## Results for films that contain oxygen: electron affinity, mean nearest-neighbour distance, ionisation energy and minimum direct gap

Listed below are 11 films that contain oxygen with their electron affinity, mean nearest-neighbour distance, ionisation energy and minimum direct gap. All values were calculated with PBEsol in Quantum ESPRESSO 7.5.

| crystal | crystal structure | film | electron affinity (eV) | mean nearest-neighbour distance (Å) | ionisation energy (eV) | minimum direct gap (eV) |
|---|---|---|---|---|---|---|
| Mg3Zn2O5(100) | C2/m | 4.3 Å | 4.06 | 1.89 | 4.210 | 0.15 |
| InCuO2(11-20) | P6_3/mmc | 5.0 Å | 4.28 | 1.88 | 4.616 | 0.36 |
| ZnGeO3(11-20) | R3c | 5.0 Å | 5.21 | 1.87 | 6.508 | 1.30 |
| LiGaO2(11-20) | R-3m | 4.4 Å | 3.48 | 1.89 | 5.512 | 2.11 |
| CaLaAlO4(100) | I4mm | 9.3 Å | 1.64 | 2.03 | 4.376 | 2.73 |
| LiNbO3(001) | C2/c | 14.7 Å | 3.50 | 1.89 | 6.259 | 2.76 |
| LaCO(010) | C2/m | 7.9 Å | 1.83 | 1.94 | 4.540 | 2.86 |
| NaLiV2O6(001) | C2/c | 8.0 Å | 4.37 | 1.79 | 7.451 | 3.09 |
| SrTiO3(100) | I4/mcm | 5.5 Å | 2.39 | 1.96 | 5.570 | 3.18 |
| ZrTiO4(110) | Pmc2_1 | 7.1 Å | 4.00 | 1.87 | 7.522 | 3.52 |
| ScTaO4(001) | C2/m | 19.5 Å | 3.31 | 1.93 | 6.747 | 3.65 |

Where the mean nearest-neighbour distance is larger, the electron affinity is mostly smaller. This does not hold for InCuO2(11-20) and ZrTiO4(110). The mean nearest-neighbour distance of InCuO2(11-20) is larger (1.88 Å against 1.87 Å), but its electron affinity is larger, at 4.28 eV against 4.00 eV. Of all crystals listed, CaLaAlO4(100) has the largest mean nearest-neighbour distance, at 2.03 Å, and NaLiV2O6(001) the smallest, at 1.79 Å.